For 9 crystals that contain caesium I calculated the band gaps with PBEsol, running the calculations in FLEUR. The table lists the results. All structures come from an earlier relaxation with LDA, and I used them as they were. The column with the mean atomic mass comes from the formulas, not from the calculations.

| crystal | structure | band gap (eV) | mean atomic mass (u) |
|---|---|---|---|
| CsCaH3 | cubic perovskite | 2.806 | 35 |
| Cs2LiYF6 | Fm-3m | 7.884 | 48 |
| Cs2NaYF6 | Fm-3m | 7.514 | 49 |
| Cs2RbYF6 | Fm-3m | 6.526 | 55 |
| Cs2YAgF6 | Fm-3m | 3.142 | 58 |
| CsTlCl3 | Fm-3m | 0.422 | 89 |
| CsPbBr2Cl | P4/mmm | 1.254 | 107 |
| CsPbBr3 | I4/mcm | 1.499 | 116 |
| CsTlI3 | cubic perovskite | 0.000 | 144 |

The band gap ranges from 0.000 eV for CsTlI3 up to 7.884 eV for Cs2LiYF6. Crystals with a larger band gap mostly have a lower mean atomic mass.

Compare Cs2NaYF6 with CsCaH3. With 7.514 eV against 2.806 eV, Cs2NaYF6 has a larger band gap, yet its mean atomic mass of 49 u is higher than the 35 u of CsCaH3. CsPbBr3 is a further exception when compared with CsTlCl3. Its band gap of 1.499 eV is larger than the 0.422 eV of CsTlCl3, and still its mean atomic mass of 116 u is higher than the 89 u of CsTlCl3. Of the crystals in the table, 4 contain fluorine. Their mean band gap is 6.266 eV, while the others average 1.196 eV.